## Chlorine-doped crystals: calculated maximum gap near the Fermi level and distance to the site's neighbours

For 10 chlorine-doped crystals, we calculated the maximum gap near the Fermi level and distance to the site's neighbours with r2SCAN, using the unnamed plane-wave code, and the results are collected in the table below.

| crystal | crystal structure | defect | max. gap near the Fermi level (eV) | mean distance to neighbours (Å) |
|---|---|---|---|---|
| SiN2 | Pa-3 | Cl-doped, cell of 48 atoms | 2.65 | 2.0957 |
| SrTiO3 | I4/mcm | Cl-doped, cell of 40 atoms | 2.41 | 2.3094 |
| HfSe2 | – | Cl-doped, sheet, cell of 48 atoms | 1.08 | 2.7154 |
| In2O3 | Pbcn | Cl-doped, cell of 40 atoms | 1.40 | 2.5225 |
| RbCa2AsSe | I-4m2 | Cl-doped, cell of 25 atoms | 0.57 | 2.7248 |
| LiNbO3 | R3c | Cl-doped, cell of 40 atoms | 3.36 | 2.4122 |
| TiO2 | Pbcn | Cl-doped, cell of 24 atoms | 2.63 | 2.3634 |
| ScZrAgS4 | Imma | Cl-doped, cell of 28 atoms | 1.00 | 2.7607 |
| FeSbO4 | Cmmm | Cl-doped, cell of 24 atoms | 1.20 | 2.3918 |
| KHF2 | I4/mcm | Cl-doped, cell of 32 atoms | 6.54 | 1.6653 |

The largest maximum gap near the Fermi level in the table belongs to Cl-doped KHF2 (6.54 eV), and the smallest belongs to Cl-doped RbCa2AsSe (0.57 eV). The distance to the site's neighbours and the maximum gap near the Fermi level largely run against each other, so a larger distance to the site's neighbours mostly comes with a smaller maximum gap near the Fermi level. The trend does not hold for Cl-doped LiNbO3 and Cl-doped SrTiO3. Although the distance to the site's neighbours of Cl-doped LiNbO3, 2.4122 Å, is larger than that of Cl-doped SrTiO3, 2.3094 Å, its maximum gap near the Fermi level is larger, at 3.36 eV against 2.41 eV.